# Computed elastic constant C33, elastic constant C44, elastic constant C13 and transverse speed of sound of selected crystals that contain yttrium

For 11 crystals that contain yttrium, the elastic constant C33, elastic constant C44, elastic constant C13 and transverse speed of sound were calculated with PET-OMat-S using UPET, and the results are collected in the table below.

| crystal | structure | C33 (GPa) | C44 (GPa) | C13 (GPa) | transverse speed of sound (km/s) |
|---|---|---|---|---|---|
| NaYNi4Si2 | P-6m2 | 70 | 17.51 | 16.86 | 2.6 |
| YMnAl | P4/nmm | 96 | 20.33 | 48.44 | 2.5 |
| Y2Pd2SiTe | R3m | 122 | 33.56 | 52.76 | 2.3 |
| YAl3Ag2 | P6/mmm | 158 | 44.96 | 59.71 | 2.6 |
| Y3Al2InN6 | P31m | 169 | 48.06 | 97.70 | 3.1 |
| YMn2Al3 | P6/mmm | 177 | 57.62 | 67.95 | 3.5 |
| LaYCo6Sn4 | P6/mmm | 263 | 66.21 | 75.57 | 2.9 |
| YAl3NiPd | P6_3/mmc | 218 | 70.02 | 78.23 | 3.4 |
| Y2TiGe2 | P4/mbm | 140 | 71.97 | 58.86 | 3.1 |
| Y2Sc2InN5 | R-3m | 332 | 97.31 | 79.25 | 4.3 |
| Y3Sc2Al2N7 | R3m | 388 | 108.79 | 79.86 | 4.5 |

Of the crystals in the table, Y3Sc2Al2N7 has the highest elastic constant C44 (108.79 GPa) and NaYNi4Si2 the lowest elastic constant C44 (17.51 GPa). If the crystals are compared in pairs, the one with the higher elastic constant C44 usually also has the higher elastic constant C33. Compare Y2TiGe2 with YMn2Al3: Y2TiGe2 has the higher elastic constant C44 (71.97 GPa against 57.62 GPa) but the lower elastic constant C33 (140 GPa against 177 GPa). Of the crystals in the table, 3 contain nitrogen. Their mean elastic constant C44 is 84.72 GPa, whereas that of the rest is 47.77 GPa.